# Crystals that contain germanium: shear modulus, density and Debye temperature

The table holds the shear modulus, density and Debye temperature of 7 crystals that contain germanium. All values are my own calculations with PET-OMat-S, run in UPET.

| crystal | structure | shear modulus (GPa) | density (g/cm³) | elastic Debye temperature (K) |
|---|---|---|---|---|
| ZrTi2TaSi6Ge2 | C2 | 97.18 | 6.1 | 526.87 |
| TiTaSiGe | Cm | 56.95 | 8.5 | 342.12 |
| AlNi2Ge | Heusler | 38.87 | 7.4 | 335.22 |
| Hf3Ge3N8 | C2 | 40.25 | 8.0 | 320.48 |
| GeSeS | Imma | 23.49 | 4.7 | 266.19 |
| Ge2SnPbAs2P2 | Cm | 20.83 | 6.3 | 214.41 |
| Ni2Pt6Si3Ge | Pm | 31.63 | 13.7 | 209.99 |

In this set the shear modulus is lowest for Ge2SnPbAs2P2 (20.83 GPa) and highest for ZrTi2TaSi6Ge2 (97.18 GPa). Where the shear modulus is higher, the Debye temperature tends to be higher too, with some exceptions. Hf3Ge3N8 does not fit this: its shear modulus is higher than that of AlNi2Ge (40.25 GPa against 38.87 GPa), yet its Debye temperature is lower (320.48 K against 335.22 K).